The distance to the site's neighbours and change in volume per atom of point defects in crystals that contain indium from calculation

For each of 8 point defects in crystals that contain indium, the table gives the distance to the site's neighbours and change in volume per atom as calculated with vdW-DF3-opt2 in Quantum ESPRESSO 7.5.

```json
[
  {"crystal": "In2Ge2O7", "crystal structure": "C2/m", "defect": "Si-doped, cell of 33 atoms", "mean distance to neighbours (Å)": 1.65, "change in volume (%)": -2.050},
  {"crystal": "In2CdO4", "crystal structure": "spinel", "defect": "12.5% Ga", "mean distance to neighbours (Å)": 2.05, "change in volume (%)": -2.307},
  {"crystal": "Sc3InN", "crystal structure": "Pm-3m", "defect": "O-doped, cell of 40 atoms", "mean distance to neighbours (Å)": 2.24, "change in volume (%)": -0.161},
  {"crystal": "InSe", "crystal structure": "P-6m2", "defect": "Ir-doped, cell of 32 atoms", "mean distance to neighbours (Å)": 2.44, "change in volume (%)": -1.624},
  {"crystal": "AlInP2", "crystal structure": "I-42d", "defect": "Ge-doped, cell of 32 atoms", "mean distance to neighbours (Å)": 2.47, "change in volume (%)": -0.793},
  {"crystal": "CuInS2", "crystal structure": "I-42d", "defect": "As-doped, cell of 32 atoms", "mean distance to neighbours (Å)": 2.47, "change in volume (%)": 0.770},
  {"crystal": "InAs", "crystal structure": "wurtzite", "defect": "12.5% Si", "mean distance to neighbours (Å)": 2.58, "change in volume (%)": -0.525},
  {"crystal": "InSb", "crystal structure": "zinc blende", "defect": "Na-doped, cell of 32 atoms", "mean distance to neighbours (Å)": 2.91, "change in volume (%)": 0.487}
]
```

The distance to the site's neighbours and the change in volume per atom tend to move together in this set: crystals with a larger distance to the site's neighbours usually have a larger change in volume per atom. Against this trend, Ge-doped AlInP2 has a change in volume per atom of -0.793 %, which is smaller than the -0.161 % of O-doped Sc3InN, although its distance to the site's neighbours of 2.47 Å is larger than the 2.24 Å of O-doped Sc3InN.

At the top of the distance to the site's neighbours range is Na-doped InSb with 2.91 Å, and at the bottom is Si-doped In2Ge2O7 with 1.65 Å. Although Ir-doped InSe and As-doped CuInS2 match closely in distance to the site's neighbours (2.44 Å against 2.47 Å), their change in volume per atom is clearly different (-1.624 % against 0.770 %).